Table of calculated mean nearest-neighbour distance, formation energy and density: crystals of space group Imm2

Calculations with r2SCAN in VASP 6.6.1 were carried out for 10 crystals of space group Imm2. The resulting mean nearest-neighbour distance, formation energy and density are summarized in the table. The column of mean atomic masses is given by the formula of each crystal rather than by the calculations.

| crystal | mean nearest-neighbour distance (Å) | mean atomic mass (u) | formation energy (eV/atom) | density (g/cm³) |
|---|---|---|---|---|
| Ga3In2Sb5 | 2.69 | 104.8 | -0.223 | 5.56 |
| GeSb2Te2Se2 | 2.69 | 104.2 | -0.088 | 5.75 |
| Hf2SiC | 2.24 | 99.3 | -0.338 | 11.35 |
| Mg2PbTe2Se | 2.76 | 98.3 | -0.858 | 4.62 |
| Ti2W2CN | 2.06 | 81.6 | -0.613 | 10.86 |
| AlIn2As2P | 2.48 | 72.9 | -0.468 | 4.75 |
| Ga3SbAsP | 2.46 | 72.8 | -0.349 | 5.08 |
| Al3Sb2As | 2.54 | 66.6 | -0.360 | 4.07 |
| Hf2TiNb2C2N3 | 2.20 | 65.7 | -1.395 | 9.81 |
| Si2GeSnO8 | 1.80 | 31.3 | -2.292 | 5.60 |

The formation energy is highest for GeSb2Te2Se2 (-0.088 eV/atom) and lowest for Si2GeSnO8 (-2.292 eV/atom). Crystals with a higher mean atomic mass tend to have a higher formation energy as well. Counter to the trend, Mg2PbTe2Se shows a formation energy of -0.858 eV/atom, which is lower than the -0.349 eV/atom found for Ga3SbAsP, even though Mg2PbTe2Se has the higher mean atomic mass (98.3 u against 72.8 u). In the comparison of Ti2W2CN with Al3Sb2As, a similar deviation is observed. The higher mean atomic mass is found for Ti2W2CN, with 81.6 u against 66.6 u, while the formation energy of Ti2W2CN, -0.613 eV/atom, is lower than the -0.360 eV/atom calculated for Al3Sb2As. The 4 crystals that contain antimony have a mean formation energy of -0.255 eV/atom, compared with -0.994 eV/atom for the remaining crystals. The crystals Al3Sb2As and Hf2TiNb2C2N3 have nearly the same mean atomic mass (66.6 u and 65.7 u) but clearly different formation energies (-0.360 eV/atom and -1.395 eV/atom).